### Minimum direct gaps across crystals that contain lithium

Here are 14 crystals that contain lithium. We calculated their minimum direct gaps with MS2, using GPAW. Structures first, then these numbers. The structures were relaxed with r2SCAN. The mean atomic mass is here for reference. It's fixed by the formula, not computed.

| crystal | structure | minimum direct gap (eV) | mean atomic mass (u) |
|---|---|---|---|
| NaLiMg2F6 | Amm2 | 7.6 | 19 |
| BaLiF3 | cubic perovskite | 7.0 | 40 |
| Na2LiScCl6 | Fm-3m | 4.3 | 31 |
| LiZnF3 | Pnma | 4.2 | 26 |
| Li2Se | antifluorite | 4.2 | 31 |
| NaLiHf4Bi2O12 | Pm | 3.7 | 68 |
| Li3YBr6 | Fm-3m | 3.5 | 59 |
| LiGaSe2 | I-42d | 2.7 | 59 |
| Li4PH | I4_1/a | 2.0 | 10 |
| LiInS2 | I4_1/amd | 2.0 | 46 |
| K5LiSe3 | P-62m | 1.8 | 49 |
| LiBiS2 | R-3m | 1.6 | 70 |
| LiInSe2 | I4_1/amd | 1.4 | 70 |
| CsLiAu2Cl6 | I-4m2 | 0.6 | 75 |

The minimum direct gap runs from 0.6 eV for CsLiAu2Cl6 up to 7.6 eV for NaLiMg2F6. Put the mean atomic mass next to the minimum direct gap. Mostly, when one goes up, the other goes down. Here's an exception. The mean atomic mass of BaLiF3, 40 u, is higher than the 10 u of Li4PH. Even so, the minimum direct gap of BaLiF3 is larger: 7.0 eV, where Li4PH has 2.0 eV. Split the table. The 3 crystals that contain fluorine have a mean minimum direct gap of 6.3 eV. The others have 2.5 eV.